The table below lists the minimum direct gaps of 9 crystals that contain arsenic, as calculated with AM05 in VASP 6.6.1. The structures used here are those obtained from a previous relaxation with PBEsol. The column of mean atomic mass is obtained from the formula of each crystal rather than from the calculations.

```
crystal       structure  mean atomic mass (u)  minimum direct gap (eV)
AlGa2In3As6          C2                  80.0                    0.181
Ba8As4H2O        I4/mmm                  94.4                    0.536
Ga3AlAs4           P3m1                  67.0                    0.618
AlGaIn2As2P2       Fmm2                  67.3                    0.755
Ga4InAs2P3          R3m                  63.6                    0.819
B3AsN2            I-4m2                  22.6                    0.830
Ga3As2P            P3m1                  65.0                    0.846
FeAsS            P2_1/c                  54.3                    0.923
AlAs           wurtzite                  51.0                    1.740
```

Crystals with a larger minimum direct gap tend, on the whole, to have a lower mean atomic mass. FeAsS departs from this tendency. Its minimum direct gap is larger than that of B3AsN2 (0.923 eV against 0.830 eV), yet its mean atomic mass is higher (54.3 u against 22.6 u). B3AsN2 and Ga3As2P have nearly the same minimum direct gap, 0.830 eV and 0.846 eV, yet clearly different values of mean atomic mass, 22.6 u and 65.0 u.